# Overview of the work function and density of states near the Fermi level of films with (100) faces

This table gives the work function and density of states near the Fermi level of 11 films with (100) faces. All values were calculated with PBE using SIESTA. Before these calculations, I relaxed all structures with PBEsol.

| crystal | crystal structure | film | work function (eV) | DOS within 0.2 eV of the Fermi level (states/eV per atom) |
|---|---|---|---|---|
| TiSi(100) | Pnma | 9.7 Å | 2.64 | 0.532 |
| Ti2BC(100) | – | 9 Å, Ti at the surface | 2.72 | 0.350 |
| TiMo5(100) | P2/m | 10.9 Å | 3.32 | 0.873 |
| Al6In(100) | C2/m | 14.2 Å | 3.80 | 0.437 |
| HfNi4W(100) | C2/m | 11.7 Å | 4.23 | 0.681 |
| CoPdSiGe(100) | P2_1 | 14.1 Å | 4.52 | 0.529 |
| MoSiGe(100) | Pnma | 9.3 Å | 4.75 | 0.517 |
| Cu3Se2(100) | P-42_1m | 6.2 Å | 5.21 | 0.731 |
| Ni3PdPt2(100) | – | 8 Å, Pt at the surface | 5.21 | 1.464 |
| TiVO4(100) | Cmmm | 9.7 Å | 5.87 | 0.324 |
| CrO2(100) | P4_2/mnm | 11.0 Å | 5.90 | 0.337 |

In this table I see no clear relation between the density of states near the Fermi level and the work function. Averaged over the 4 crystals that contain titanium, the work function is 3.64 eV. For the remaining crystals, the mean is 4.80 eV. Of the crystals in the table, CrO2(100) has the largest work function (5.90 eV) and TiSi(100) the smallest (2.64 eV). For TiSi(100) and CoPdSiGe(100) I obtain nearly equal densities of states near the Fermi level (0.532 states/eV per atom and 0.529 states/eV per atom) but distinctly different work functions, namely 2.64 eV and 4.52 eV.